For 7 crystals that contain mercury, Poisson's ratio, Young's modulus and maximum zone-centre phonon frequency without LO shift were computed using PBEsol in VASP, and the results are collected below.

```
crystal	structure	Poisson's ratio	Young's modulus (GPa)	max. phonon at Γ, no LO shift (cm⁻¹)
HgP2	P4_32_12	0.29	84	461
Ac2ZnHg	Heusler	0.30	58	88
Rb2HgO2	I4/mmm	0.31	32	614
Mg2HgO3	I4/mmm	0.34	136	537
ZnHgSe2	P3m1	0.35	51	207
HgPb2TeS2	P3m1	0.37	20	218
Hg2Ge	antifluorite	0.48	8	89
```

A higher Poisson's ratio tends to come with a lower Young's modulus in this set. Compare Mg2HgO3 with Ac2ZnHg. The Poisson's ratio of Mg2HgO3 is 0.34, that of Ac2ZnHg 0.30, and yet the Young's modulus of Mg2HgO3 (136 GPa) is higher than that of Ac2ZnHg (58 GPa). The Poisson's ratio ranges from 0.29 for HgP2 to 0.48 for Hg2Ge.